Computed longitudinal speed of sound, elastic constant C12 and lattice parameter a for crystals with the rock-salt structure

We computed the longitudinal speed of sound, elastic constant C12 and lattice parameter a of 11 crystals with the rock-salt structure at the PET-MAD-S 1.6 level in UPET, and the table gathers the values. The mean atomic mass in the table is not a calculated quantity. It follows directly from the chemical formula.

```
crystal	longitudinal speed of sound (km/s)	mean atomic mass (u)	C12 (GPa)	a (Å)
GaN	7.8	41.9	198.15	4.22
TiN	9.2	30.9	103.39	4.24
ScN	10.0	29.5	91.62	4.48
CaO	7.9	28.0	53.15	4.80
TiP	7.3	39.4	31.30	4.99
NbGe	4.8	82.8	23.28	5.24
GaSe	4.0	74.3	46.56	5.46
YP	6.1	59.9	20.76	5.69
ZnTe	3.8	96.5	31.53	5.73
CaTe	4.2	83.8	16.06	6.39
LaBi	3.0	173.9	10.86	6.66
```

Crystals with a higher elastic constant C12 tend to have a smaller lattice parameter a, though not necessarily without exceptions. GaSe and TiP run against this pattern. GaSe has the higher elastic constant C12 (46.56 GPa vs. 31.30 GPa), and still its lattice parameter a, 5.46 Å, is larger than the 4.99 Å found for TiP. The 3 crystals that contain nitrogen have a mean elastic constant C12 of 131.05 GPa, compared with 29.19 GPa for the rest. Of all the entries, GaN reaches the highest elastic constant C12 (198.15 GPa), while LaBi has the lowest elastic constant C12 (10.86 GPa).